Young's modulus, elastic constant C13 and density of crystals that contain manganese

This table gives calculated values of Young's modulus, elastic constant C13 and density for 9 crystals that contain manganese. The calculations were done with SevenNet-0 in SevenNet 0.13.0. The mean atomic mass in the table is not a result of the calculations. It follows directly from the chemical formula.

```
crystal	structure	Young's modulus (GPa)	C13 (GPa)	mean atomic mass (u)	density (g/cm³)
MnSiO3	R-3	181	90.33	26.2	4.40
Ca2MnFeSi2	P-4m2	59	25.63	41.2	3.51
Mn2FeNi9	P4/mmm	161	147.94	57.8	8.57
Mn2ZnNi	P4/mmm	131	78.33	58.5	7.47
Mn3ZnGe2	P6/mmm	86	65.38	62.6	6.97
Mn5HgSe2S4	P3m1	14	39.72	63.5	4.31
BaNbMnP2	I-4m2	72	55.31	69.4	5.60
Mn2NiCuSb2	P-4m2	58	76.91	79.3	7.25
Sr2Mn2ZnSn3	I4mm	38	17.36	88.3	5.45
```

Of the crystals in the table, MnSiO3 has the highest Young's modulus, at 181 GPa, and Mn5HgSe2S4 has the lowest, at 14 GPa. The elastic constant C13 and the Young's modulus tend to rise together in this table, although not without exception. Compared with BaNbMnP2, Mn2NiCuSb2 has the higher elastic constant C13 (76.91 GPa against 55.31 GPa), yet its Young's modulus of 58 GPa is lower than the 72 GPa of BaNbMnP2. Although Mn2ZnNi and Mn2NiCuSb2 are almost level in elastic constant C13 (78.33 GPa against 76.91 GPa), the Young's modulus of Mn2ZnNi is 131 GPa and that of Mn2NiCuSb2 is 58 GPa.

Whether every one of these crystals can be made is not something these calculations reveal, and some exist only on paper.